# Computed lattice parameter a and maximum zone-centre phonon frequency without LO shift across crystals of space group P4/nmm that contain fluorine

Using SevenNet with SevenNet-l3i5, we calculated the lattice parameter a and maximum zone-centre phonon frequency without LO shift of 11 crystals of space group P4/nmm that contain fluorine. The results are tabulated here. The formula alone determines the mean atomic mass listed in the table.

| crystal | mean atomic mass (u) | a (Å) | max. phonon at Γ, no LO shift (cm⁻¹) |
|---|---|---|---|
| CaClF | 31.51 | 3.902 | 325.6 |
| SrClF | 47.36 | 4.169 | 301.6 |
| SnClF | 57.72 | 4.018 | 222.7 |
| LiPbOF | 62.28 | 3.634 | 551.7 |
| BaClF | 63.93 | 4.451 | 265.6 |
| In2PF | 69.90 | 3.933 | 238.2 |
| HgHF | 73.53 | 3.897 | 634.2 |
| ZnPbPF | 80.64 | 3.950 | 282.5 |
| PbClF | 87.22 | 4.159 | 260.8 |
| AgPbOF | 87.52 | 3.824 | 306.2 |
| AuPbOF | 109.79 | 3.808 | 339.9 |

Crystals with a higher maximum zone-centre phonon frequency without LO shift tend to have a smaller lattice parameter a. For SrClF and In2PF, the trend is reversed: 301.6 cm⁻¹ against 238.2 cm⁻¹ in maximum zone-centre phonon frequency without LO shift, but 4.169 Å against 3.933 Å in lattice parameter a, so the lattice parameter a of SrClF is larger. No conclusion on whether these crystals can be made follows from the calculations, and some have never been made.